**Computed degree of spin polarisation near the Fermi level and Fermi velocity for crystals that contain rhodium**

The table below lists the degree of spin polarisation near the Fermi level and Fermi velocity of 11 crystals that contain rhodium, all calculated with LDA in FLEUR. Before these calculations, the structures were relaxed with a different method, PBE.

```json
[
  {"crystal": "Co2Rh", "structure": "Immm", "degree of spin polarisation (%)": 17, "mean Fermi velocity (×10⁵ m/s)": 2.55},
  {"crystal": "Co2AgRh", "structure": "P3m1", "degree of spin polarisation (%)": 20, "mean Fermi velocity (×10⁵ m/s)": 3.49},
  {"crystal": "MnRh", "structure": "CsCl type", "degree of spin polarisation (%)": 74, "mean Fermi velocity (×10⁵ m/s)": 3.87},
  {"crystal": "CoRh", "structure": "WC type", "degree of spin polarisation (%)": 2, "mean Fermi velocity (×10⁵ m/s)": 3.05},
  {"crystal": "FeRh", "structure": "CsCl type", "degree of spin polarisation (%)": 71, "mean Fermi velocity (×10⁵ m/s)": 2.84},
  {"crystal": "Co2Rh", "structure": "CdI2 type", "degree of spin polarisation (%)": 24, "mean Fermi velocity (×10⁵ m/s)": 2.87},
  {"crystal": "MnCd2Rh", "structure": "Heusler", "degree of spin polarisation (%)": 32, "mean Fermi velocity (×10⁵ m/s)": 4.30},
  {"crystal": "CoRh", "structure": "R-3m", "degree of spin polarisation (%)": 14, "mean Fermi velocity (×10⁵ m/s)": 3.37},
  {"crystal": "CoRh", "structure": "CsCl type", "degree of spin polarisation (%)": 51, "mean Fermi velocity (×10⁵ m/s)": 2.52},
  {"crystal": "Co2PtRh", "structure": "Cmmm", "degree of spin polarisation (%)": 23, "mean Fermi velocity (×10⁵ m/s)": 2.89},
  {"crystal": "Co2NiRh", "structure": "P3m1", "degree of spin polarisation (%)": 27, "mean Fermi velocity (×10⁵ m/s)": 2.57}
]
```

Between the Fermi velocity and the degree of spin polarisation near the Fermi level there is no clear relation in this table. Of the crystals listed, MnRh has the highest degree of spin polarisation near the Fermi level, 74 %, and CoRh (WC type) the lowest, 2 %.